## The net spin moment per atom and volume per atom of crystals that contain mercury from calculation

We calculated the net spin moment per atom and volume per atom of 15 crystals that contain mercury with PBE+U in VASP 6.6.1. The table collects the results.

```
crystal               net moment per atom (μB)  volume per atom (Å³)
Eu4LuHg24 (I-43m)                        1.004                 26.96
CoHgO2 (Pna2_1)                          0.000                 14.99
Gd2Al6CuHg (P4mm)                        0.000                 19.77
NaVHgO4 (Cmcm)                           0.000                 15.36
GdGa2NiHg2 (Cmcm)                        1.209                 20.31
V2HgPt2O8 (Fddd)                         0.000                 14.50
Mn6CoHgO12 (R-3)                         1.250                 10.46
NiHgP2O7 (C2/c)                          0.182                 14.04
V2HgO4 (I4_1/a)                          0.571                 12.75
Fe2HgO4 (I4_1/amd)                       0.000                 12.62
Cr3Hg2O8 (P4bm)                          0.154                 22.93
Na2FeHgF7 (Ima2)                         0.000                 15.46
YV3HgO8 (Cmc2_1)                         0.000                 13.00
InFeHg4O7 (P6_3/mmc)                     0.388                 15.84
InNiHgO4 (Imma)                          0.143                 13.31
```

The data show no clear connection between the net spin moment per atom and the volume per atom.